**Crystals that contain strontium and their calculated mean nearest-neighbour distance, density and refractive index at 193 nm**

Below are calculated values of the mean nearest-neighbour distance, density and refractive index at 193 nm for 11 crystals that contain strontium, obtained with PBEsol in GPAW.

| crystal | structure | mean nearest-neighbour distance (Å) | density (g/cm³) | refractive index at 193 nm |
|---|---|---|---|---|
| Sr2SiGeO6 | P4/mmm | 1.9969 | 5.9 | 2.48 |
| BaSrP2O6 | Cm | 1.7832 | 4.2 | 2.04 |
| SrBi2O6 | P-31m | 2.1648 | 7.0 | 2.38 |
| SrGeO3 | cubic perovskite | 2.0643 | 6.2 | 2.41 |
| SrSnO3 | Imma | 2.1426 | 6.4 | 2.46 |
| BaSrSb2O6 | Cm | 2.1485 | 6.4 | 2.26 |
| SrSiO3 | cubic perovskite | 1.9841 | 5.5 | 2.37 |
| SrCaSn2O6 | P4/mmm | 2.1793 | 5.8 | 2.39 |
| SrTiO3 | cubic perovskite | 2.1115 | 5.1 | 1.93 |
| BaSrBi2O6 | Cm | 2.2342 | 7.7 | 1.96 |
| BaSrAs2O6 | Cm | 1.9549 | 5.4 | 2.40 |

The refractive index at 193 nm does not follow the mean nearest-neighbour distance in any evident way here. Going down the group in the series BaSrP2O6 2.04, BaSrAs2O6 2.40, BaSrSb2O6 2.26, BaSrBi2O6 1.96, the refractive index at 193 nm does not change in one direction throughout.